**Table of volume per atom and maximum zone-centre phonon frequency without LO shift for crystals that contain cerium**

Listed below are the volume per atom and maximum zone-centre phonon frequency without LO shift of 6 crystals that contain cerium. The numbers come from calculations with r2SCAN as the method and VASP 6.6.1 as the code.

<table>
<tr><th>crystal</th><th>structure</th><th>volume per atom (Å³)</th><th>max. phonon at Γ, no LO shift (cm⁻¹)</th></tr>
<tr><td>CeB6</td><td>Pm-3m</td><td>9.97</td><td>1302</td></tr>
<tr><td>CeO2</td><td>fluorite</td><td>13.38</td><td>435</td></tr>
<tr><td>CeO</td><td>rock salt</td><td>15.29</td><td>360</td></tr>
<tr><td>CeCu2Si2</td><td>I4/mmm</td><td>16.12</td><td>430</td></tr>
<tr><td>CeRu2Si2</td><td>I4/mmm</td><td>16.93</td><td>393</td></tr>
<tr><td>CePdSn</td><td>half-Heusler</td><td>24.94</td><td>143</td></tr>
</table>

As a rule, where the maximum zone-centre phonon frequency without LO shift is higher, the volume per atom is smaller. CeCu2Si2 and CeO go against this tendency: CeCu2Si2 has the higher maximum zone-centre phonon frequency without LO shift (430 cm⁻¹ against 360 cm⁻¹), yet its volume per atom is larger, 16.12 Å³ against 15.29 Å³. The highest maximum zone-centre phonon frequency without LO shift in this set belongs to CeB6 (1302 cm⁻¹) and the lowest to CePdSn (143 cm⁻¹).